Results for arsenic-doped crystals: change in volume per atom and distance to the site's neighbours

The table lists the change in volume per atom and distance to the site's neighbours of 9 arsenic-doped crystals, calculated with PBEsol in GPAW.

```
crystal  crystal structure                                                                 defect  change in volume (%)  mean distance to neighbours (Å)
ZnS            zinc blende                                             As-doped, cell of 32 atoms                  0.84                             2.37
Si                     R-3                                             As-doped, cell of 32 atoms                  0.41                             2.45
SiGe                 I-4m2    As-doped, −0.8% biaxial strain in the (001) plane, cell of 30 atoms                  0.08                             2.45
Si3Ge5                Pmm2                                             As-doped, cell of 32 atoms                  0.14                             2.50
Ge                    Ia-3                                             As-doped, cell of 32 atoms                  0.43                             2.53
SiGe4Sn               P2_1                                             As-doped, cell of 36 atoms                 -0.55                             2.55
MgCdTe2                R3m  As-doped, +0.75% biaxial strain in the (0001) plane, cell of 28 atoms                 -0.84                             2.59
RuGe                 P2_13                                             As-doped, cell of 32 atoms                  0.33                             2.79
Pb4SeS3               R-3m                                             As-doped, cell of 32 atoms                 -0.96                             2.94
```

The change in volume per atom generally runs against the distance to the site's neighbours: a larger distance to the site's neighbours mostly comes with a smaller change in volume per atom. As-doped Ge has a larger distance to the site's neighbours than As-doped SiGe (2.53 Å against 2.45 Å), yet its change in volume per atom is larger: 0.43 % against 0.08 %. A further exception is As-doped RuGe, which has a larger distance to the site's neighbours than As-doped SiGe4Sn (2.79 Å against 2.55 Å) but a larger change in volume per atom (0.33 % against -0.55 %).